Volume per atom, density and band gap in crystals of space group P1, computed values

This table holds the volume per atom, density and band gap of 9 crystals of space group P1. The numbers come from PBE calculations run in the unnamed code. The column with mean atomic mass is not a result of the calculations. It follows directly from the formula. PBE tends to give band gaps that are too small compared with measurements.

<table>
<tr><th>crystal</th><th>volume per atom (Å³)</th><th>density (g/cm³)</th><th>mean atomic mass (u)</th><th>band gap (eV)</th></tr>
<tr><td>RbH2</td><td>21.2</td><td>2.29</td><td>29.16</td><td>3.17</td></tr>
<tr><td>C</td><td>5.7</td><td>3.50</td><td>12.01</td><td>3.69</td></tr>
<tr><td>GaAlAs2</td><td>23.6</td><td>4.34</td><td>61.64</td><td>0.89</td></tr>
<tr><td>ZrSi2</td><td>17.4</td><td>4.70</td><td>49.13</td><td>0.00</td></tr>
<tr><td>Mg2ZnCd9S6O6</td><td>19.7</td><td>4.96</td><td>58.92</td><td>0.54</td></tr>
<tr><td>LaTa2GeN3</td><td>21.6</td><td>6.77</td><td>87.92</td><td>0.63</td></tr>
<tr><td>InAg9Te8Se2</td><td>25.5</td><td>7.38</td><td>113.22</td><td>0.00</td></tr>
<tr><td>HfTiTaWN4</td><td>10.6</td><td>12.64</td><td>80.90</td><td>0.00</td></tr>
<tr><td>Rh3Os5</td><td>14.2</td><td>18.43</td><td>157.49</td><td>0.00</td></tr>
</table>

Crystals with a larger band gap tend to have a lower density. The trend is not strict. For LaTa2GeN3 the band gap is 0.63 eV, for ZrSi2 it is 0.00 eV. So LaTa2GeN3 has the larger band gap. But the density of LaTa2GeN3 (6.77 g/cm³) is higher than that of ZrSi2 (4.70 g/cm³).